## Results for phosphorus interstitials: density of states near the Fermi level, maximum shift of a host atom and defect formation energy

The table lists the density of states near the Fermi level, maximum shift of a host atom and defect formation energy of 9 phosphorus interstitials, which we calculate with PBEsol in VASP 6.6.1.

```
crystal   crystal structure                                                                    defect  DOS within 0.4 eV of the Fermi level (states/eV per atom)  max. shift of a host atom (Å)  defect formation energy (eV)
NiP3                   Im-3                                          P interstitial, cell of 33 atoms                                                       0.44                          0.119                           2.3
Y2PCl3               P4/mmm                                          P interstitial, cell of 25 atoms                                                       0.32                          0.249                           2.1
TaNbMoP3               P3m1  P interstitial, +1% biaxial strain in the (0001) plane, cell of 25 atoms                                                       0.44                          0.255                           3.8
WP                  WC type                                          P interstitial, cell of 37 atoms                                                       0.41                          0.344                           5.4
GaBAsP                  R3m                                          P interstitial, cell of 29 atoms                                                       0.15                          0.832                           1.1
MoP               NiAs type  P interstitial, +1% biaxial strain in the (0001) plane, cell of 37 atoms                                                       0.41                          0.925                           3.4
CaCuP              P6_3/mmc                                          P interstitial, cell of 25 atoms                                                       0.27                          1.054                           1.6
Al3SbPN                  Cm                                          P interstitial, cell of 37 atoms                                                       0.15                          1.075                           1.6
In2SbP                  R3m                                          P interstitial, cell of 29 atoms                                                       0.14                          1.638                           1.8
```

The maximum shift of a host atom and the density of states near the Fermi level tend to run in opposite directions: where the maximum shift of a host atom is larger, the density of states near the Fermi level is usually lower. The P interstitial in WP departs from this tendency. Its maximum shift of a host atom is larger than that of the P interstitial in Y2PCl3 (0.344 Å against 0.249 Å), but its density of states near the Fermi level is higher (0.41 states/eV per atom against 0.32 states/eV per atom). Close values of the maximum shift of a host atom (1.054 Å for the P interstitial in CaCuP, 1.075 Å for the P interstitial in Al3SbPN) do not bring close values of the density of states near the Fermi level, which are 0.27 states/eV per atom and 0.15 states/eV per atom. The protocol considers neutral defects only and references their energies to the pure elements for the exchanged atoms.